### Fermi velocity and maximum atomic spin moment, computed for crystals that contain silicon

Below you'll find the Fermi velocity and maximum atomic spin moment of 9 crystals that contain silicon. Everything was calculated in VASP at the r2SCAN level. The geometries come from an earlier relaxation with PBEsol. Just to be clear, the mean atomic mass comes from the formula, not from the calculations.

| crystal | structure | mean Fermi velocity (×10⁵ m/s) | mean atomic mass (u) | max. spin moment of an atom (μB) |
|---|---|---|---|---|
| Co2SiGe | P4/mmm | 7.23 | 55 | 0.97 |
| VCo2Si | Heusler | 2.39 | 49 | 1.18 |
| Mn3Si | Fm-3m | 2.85 | 48 | 1.70 |
| NbCrSiC | R3m | 4.55 | 46 | 2.06 |
| CrCo2Si | Heusler | 2.42 | 49 | 2.18 |
| Fe3Si | Fm-3m | 4.21 | 49 | 2.58 |
| FeCo2Si | Heusler | 7.96 | 50 | 3.08 |
| FeCoRuSi | F-43m | 5.95 | 61 | 3.09 |
| LiTbSi | half-Heusler | 0.39 | 65 | 5.85 |

- FeCo2Si has the highest Fermi velocity here, 7.96 ×10⁵ m/s. At the other end is LiTbSi, with 0.39 ×10⁵ m/s.
- There's no obvious trend connecting Fermi velocity with mean atomic mass in these data.
- The 3 crystals that contain iron have a mean Fermi velocity of 6.04 ×10⁵ m/s, the rest 3.31 ×10⁵ m/s.